## Calculated band gap and mean nearest-neighbour distance of crystals of space group P2_1/c

The band gap and mean nearest-neighbour distance of 9 crystals of space group P2_1/c were computed with LDA in GPAW 26.7.0. The table collects the results.

| crystal | band gap (eV) | mean nearest-neighbour distance (Å) |
|---|---|---|
| CuAgF4 | 0.000 | 1.89 |
| PdPtSe2S2 | 0.278 | 2.29 |
| OsP4 | 0.504 | 2.20 |
| RuP4 | 0.624 | 2.20 |
| FeAsS | 0.820 | 2.21 |
| RuAsS | 1.000 | 2.31 |
| OsAsS | 1.233 | 2.33 |
| BaSnS2 | 1.604 | 2.67 |
| SiSe2 | 1.847 | 2.27 |

In general, a larger mean nearest-neighbour distance goes with a larger band gap, with some exceptions. The tendency does not hold for PdPtSe2S2 and RuP4. Although the mean nearest-neighbour distance of PdPtSe2S2 is larger (2.29 Å against 2.20 Å), its band gap is smaller (0.278 eV against 0.624 eV).